Table of density of states near the Fermi level, density, mean nearest-neighbour distance and band gap for crystals of space group Cmcm

The density of states near the Fermi level, density, mean nearest-neighbour distance and band gap shown here for 10 crystals of space group Cmcm come from WC calculations run in SIESTA 5.4.2.

| crystal | DOS within 0.2 eV of the Fermi level (states/eV per atom) | density (g/cm³) | mean nearest-neighbour distance (Å) | band gap (eV) |
|---|---|---|---|---|
| CaSi | 0.5 | 2.4 | 2.748 | 0.0 |
| CaSn | 0.5 | 4.5 | 3.075 | 0.0 |
| CaCuSeO | 0.4 | 5.2 | 2.208 | 0.0 |
| SrCuO2 | 0.2 | 5.4 | 2.041 | 0.0 |
| SrBi | 0.7 | 6.8 | 3.397 | 0.0 |
| SrPb | 0.4 | 6.9 | 3.269 | 0.0 |
| NiB | 0.3 | 7.3 | 1.937 | 0.0 |
| MoB | 0.4 | 8.6 | 2.082 | 0.0 |
| LaAu | 0.7 | 10.6 | 3.076 | 0.0 |
| Re3B | 0.6 | 19.2 | 2.224 | 0.0 |

The largest mean nearest-neighbour distance in the table belongs to SrBi, at 3.397 Å, and the smallest mean nearest-neighbour distance belongs to NiB, at 1.937 Å. Crystals with a larger mean nearest-neighbour distance tend to have a higher density of states near the Fermi level as well. SrPb and Re3B go against the trend. With 3.269 Å against 2.224 Å, SrPb has the larger mean nearest-neighbour distance, yet its density of states near the Fermi level of 0.4 states/eV per atom is lower than the 0.6 states/eV per atom of Re3B.